For 9 crystals of space group Cm that contain phosphorus I computed the formation energies with PBEsol in SIESTA, and the results are collected in the table below. Unlike the other columns, the mean atomic mass is simply worked out from the formula.

```
crystal	mean atomic mass (u)	formation energy (eV/atom)
In4SbAs2P	95.2	-0.146
In6As5P	91.2	-0.215
Ga2In3As2P3	72.7	-0.255
In6PN5	65.8	-0.097
TaNbV2P4	62.5	-0.962
TaV3P4	57.2	-0.928
Ga6PN5	43.3	-0.571
AlGa3PN3	38.6	-0.618
Al6PN5	21.9	-1.295
```

Crystals with a higher formation energy tend to have a higher mean atomic mass as well, though the trend is not strict. This does not hold for In6PN5 and In6As5P: the formation energy of In6PN5 is higher (−0.097 eV/atom compared with −0.215 eV/atom), but its mean atomic mass is lower, 65.8 u against 91.2 u. The formation energy is highest for In6PN5, at −0.097 eV/atom, and lowest for Al6PN5, at −1.295 eV/atom.